Calculations with the unnamed plane-wave code at the HSE03 level have now been completed for 10 point defects in crystals that contain oxygen, and the table gives their maximum gap near the Fermi level and maximum atomic spin moment. All structures come from an earlier relaxation with PBEsol.

| crystal | crystal structure | defect | max. gap near the Fermi level (eV) | max. spin moment of an atom (μB) |
|---|---|---|---|---|
| HfTi3O8 | C222 | Ti vacancy (site 1 of 2), cell of 35 atoms | 2.5 | 1.0 |
| BaScIO2 | Cmcm | S-doped, cell of 30 atoms | 2.3 | 0.8 |
| ScAl3O6 | Cm | Al vacancy (site 2 of 3), cell of 29 atoms | 4.2 | 0.8 |
| K2TaSbO6 | Fm-3m | N-doped, cell of 40 atoms | 2.6 | 0.6 |
| LiAlO2 | P4_12_12 | Al vacancy, cell of 31 atoms | 4.0 | 0.6 |
| MgHfTiO5 | Amm2 | Ta-doped, cell of 48 atoms | 3.8 | 0.5 |
| ZnO | wurtzite | 6.25% N | 1.2 | 0.5 |
| YScSiO5 | C2 | middle pair of F dopants, cell of 32 atoms | 5.0 | 0.4 |
| AlGaCu2O4 | C2/m | Al vacancy, +2.4% biaxial strain in the (10-10) plane, cell of 31 atoms | 0.9 | 0.3 |
| Mg3Zn2O5 | R-3m | Zn vacancy, cell of 39 atoms | 4.2 | 0.2 |

Ranked by maximum gap near the Fermi level, YScSiO5 (middle pair of F dopants) stands at the top with 5.0 eV and the Al vacancy in AlGaCu2O4 at the bottom with 0.9 eV. No clear connection between maximum gap near the Fermi level and maximum atomic spin moment appears in these results.